For 11 point defects in crystals that contain lanthanum, the table gives the maximum shift of a host atom and outward shift of the neighbours as calculated with PET-OMat-S in UPET 0.3.1.

```
crystal    crystal structure                                             defect  max. shift of a host atom (Å)  mean outward shift of neighbours (Å)
LiLa2FeO6                R-3                Fe-on-Li antisite, cell of 40 atoms                          0.226                                  -0.1
LaLuCO                   R3m                       La vacancy, cell of 27 atoms                          0.170                                   0.2
LaNiBi          half-Heusler                       Bi vacancy, cell of 23 atoms                          0.224                                   0.2
LaNi2B2C              I4/mmm                        B vacancy, cell of 29 atoms                          0.185                                   0.2
LaSb               rock salt                       Sb vacancy, cell of 31 atoms                          0.102                                   0.1
LaLuTa2O8                 C2  La-on-Ta antisite (site 1 of 2), cell of 24 atoms                          0.519                                   0.4
LaIn2N3                P-3m1                In-on-La antisite, cell of 24 atoms                          0.080                                  -0.1
LaPd5                 P6/mmm                       La vacancy, cell of 35 atoms                          0.043                                   0.0
LaAlO3                  R-3c                       La vacancy, cell of 39 atoms                          0.192                                   0.1
LaCo2B2               I4/mmm                La-on-Co antisite, cell of 25 atoms                          0.452                                   0.4
LaAu2Si2              I4/mmm                La-on-Au antisite, cell of 25 atoms                          0.242                                   0.2
```

The maximum shift of a host atom ranges from 0.043 Å for the La vacancy in LaPd5 to 0.519 Å for the La-on-Ta antisite in LaLuTa2O8. Crystals with a larger maximum shift of a host atom mostly have a larger outward shift of the neighbours as well. The tendency fails for the Fe-on-Li antisite in LiLa2FeO6 against the La vacancy in LaLuCO: the maximum shift of a host atom of the Fe-on-Li antisite in LiLa2FeO6 is larger (0.226 Å versus 0.170 Å), and still its outward shift of the neighbours is smaller (-0.1 Å versus 0.2 Å). A similar maximum shift of a host atom does not guarantee a similar outward shift of the neighbours: the Fe-on-Li antisite in LiLa2FeO6 and the Bi vacancy in LaNiBi give 0.226 Å and 0.224 Å, but -0.1 Å and 0.2 Å.